Using MACE with MACE-MPA-0, we computed density, mean nearest-neighbour distance and formation energy for 9 crystals of space group R3m that contain carbon. The values follow.

| crystal | density (g/cm³) | mean nearest-neighbour distance (Å) | formation energy (eV/atom) |
|---|---|---|---|
| Nb4C3 | 7.71 | 2.202 | -0.534 |
| TiNbCN | 6.63 | 2.159 | -1.075 |
| TiTaCN | 10.18 | 2.157 | -1.141 |
| Ti2Si3Sn2C3 | 4.82 | 2.133 | 0.235 |
| TiVCN | 5.60 | 2.085 | -1.067 |
| MgSiSeC | 3.16 | 2.027 | 0.114 |
| SiPbC2 | 7.44 | 1.996 | 0.746 |
| GeSiC2 | 4.34 | 1.780 | 0.274 |
| Ti3CO8 | 1.95 | 1.626 | -2.548 |

Sorting by the formation energy gives no clear trend in the mean nearest-neighbour distance. In the series TiVCN -1.067 eV/atom, TiNbCN -1.075 eV/atom, TiTaCN -1.141 eV/atom, the formation energy decreases with each step down the group. Averaged over the 4 crystals that contain silicon, the formation energy is 0.342 eV/atom. For the rest it is -1.273 eV/atom.